Crystals that contain caesium: formation energy and band gap

PBEsol calculations in VASP 6.6.1 gave the formation energy and band gap listed here for 12 crystals that contain caesium.

| crystal | structure | formation energy (eV/atom) | band gap (eV) |
|---|---|---|---|
| CsAsH2O4 | P2_1/m | -1.447 | 3.922 |
| CsCu2F3 | Cmcm | -1.495 | 1.003 |
| Cs2VPbCl6 | Fm-3m | -1.545 | 0.698 |
| CsZn4Bi2As | P4/mmm | -0.094 | 0.000 |
| CsGaRe2O6 | P4/mmm | -1.352 | 0.000 |
| Cs2PbI3Cl3 | R3m | -1.202 | 0.000 |
| CsLaAsCl | R3m | -1.487 | 1.510 |
| Cs4CdPb3Br12 | Im-3m | -1.393 | 1.401 |
| Cs2SiPbO4 | P-3m1 | -1.128 | 0.000 |
| CsRbSnCl6 | F-43m | -1.570 | 2.535 |
| Cs2PbTe3 | Cmcm | -0.653 | 0.000 |
| Cs2AuBiBr6 | P4/mmm | -1.121 | 0.000 |

Of all entries, CsZn4Bi2As has the highest formation energy, at -0.094 eV/atom, while CsRbSnCl6 has the lowest, at -1.570 eV/atom. Broadly, formation energy and band gap run opposite, so a higher formation energy usually means a smaller band gap. The trend fails for CsAsH2O4 against Cs2VPbCl6. With the higher formation energy (-1.447 eV/atom against -1.545 eV/atom), CsAsH2O4 has the larger band gap (3.922 eV against 0.698 eV). Cs2VPbCl6 and CsRbSnCl6 have nearly the same formation energy (-1.545 eV/atom, -1.570 eV/atom) but clearly different band gaps (0.698 eV, 2.535 eV).